### Results for crystals of space group Cmmm, mean nearest-neighbour distances

Below you'll find mean nearest-neighbour distances of 10 crystals of space group Cmmm, as calculated with PBE in CP2K 2026.2. The column for mean atomic mass doesn't depend on the calculations at all, only on the formula.

| crystal | mean atomic mass (u) | mean nearest-neighbour distance (Å) |
|---|---|---|
| CuAsF4 | 35.74 | 2.1216 |
| HfTi3O8 | 37.51 | 1.9748 |
| ZrGe2SnO8 | 40.27 | 1.9687 |
| VWO4 | 49.80 | 1.9526 |
| W2MoS9 | 62.68 | 2.3357 |
| LaTaO4 | 63.98 | 2.0552 |
| CoPt3Si8 | 72.40 | 2.3976 |
| RuGeSe4 | 81.60 | 2.5166 |
| NbRe | 139.56 | 2.7676 |
| Pt4SiGe | 146.84 | 2.5150 |

- By and large, the mean atomic mass is higher for crystals whose mean nearest-neighbour distance is larger.
- Not every crystal follows the trend. For CuAsF4 the mean nearest-neighbour distance is 2.1216 Å, larger than the 1.9526 Å of VWO4, and still its mean atomic mass (35.74 u) is lower than that of VWO4 (49.80 u).
- Between RuGeSe4 and Pt4SiGe there is little difference in mean nearest-neighbour distance (2.5166 Å vs. 2.5150 Å), but a clear one in mean atomic mass (81.60 u vs. 146.84 u).